### Crystals with the rock-salt structure: degree of spin polarisation near the Fermi level and shear modulus

Here are degree of spin polarisation near the Fermi level and shear modulus for 10 crystals with the rock-salt structure. None of these are measured. They were calculated with PBE in VASP.

| crystal | degree of spin polarisation (%) | shear modulus (GPa) |
|---|---|---|
| CoH | 56.86 | 113.3 |
| CrC | 52.93 | 110.1 |
| PrN | 93.95 | 69.5 |
| ErS | 94.40 | 53.6 |
| NiO | 8.40 | 50.9 |
| PrP | 97.41 | 44.5 |
| FeSe | 74.98 | 39.7 |
| NdS | 85.20 | 37.9 |
| CrTe | 90.53 | 29.6 |
| NdSe | 87.46 | 26.7 |

Sorting by degree of spin polarisation near the Fermi level gives no clear order in shear modulus. The two look unrelated in this set. The shear modulus ranges from 26.7 GPa for NdSe to 113.3 GPa for CoH.